This table gives the mean nearest-neighbour distance and surface energy of 15 films with (001) faces. The values are results of calculations with SevenNet-l3i5 in SevenNet 0.13.0.

```
crystal         crystal structure    film  mean nearest-neighbour distance (Å)  surface energy (J/m²)
TlBr(001)               rock salt   6.8 Å                                3.132                   0.05
Ni3Bi4(001)                  C2/m   5.5 Å                                2.662                   0.14
CdO(001)                rock salt   7.2 Å                                2.354                   0.52
ZrO2(001)                    Pnma  14.5 Å                                2.019                   0.70
Ga2O3(001)                   C2/m  11.4 Å                                1.868                   0.97
PtSi(001)                    Pnma  12.0 Å                                2.452                   1.29
Ta3Si2Ge4(001)               C222  13.3 Å                                2.632                   1.34
TiO2(001)                P4_2/mnm   7.4 Å                                1.879                   1.51
TiN(001)                rock salt   6.4 Å                                2.074                   1.64
Hf2Cu(001)                 I4/mmm  11.2 Å                                2.784                   1.66
MgTaNbO6(001)             P-42_1m   9.2 Å                                1.894                   1.75
Co5Ni(001)                   P2/m  18.0 Å                                2.458                   1.98
Sc2AlN3(001)                 Immm   9.2 Å                                2.062                   2.07
Ni(001)                       fcc   6.9 Å                                2.469                   2.29
ZrTa2C3(001)                 Immm  14.5 Å                                2.212                   2.96
```

The mean nearest-neighbour distance reaches its maximum for TlBr(001) and its minimum for Ga2O3(001). The two values are 3.132 Å and 1.868 Å. For these crystals, the mean nearest-neighbour distance and the surface energy appear to be unrelated.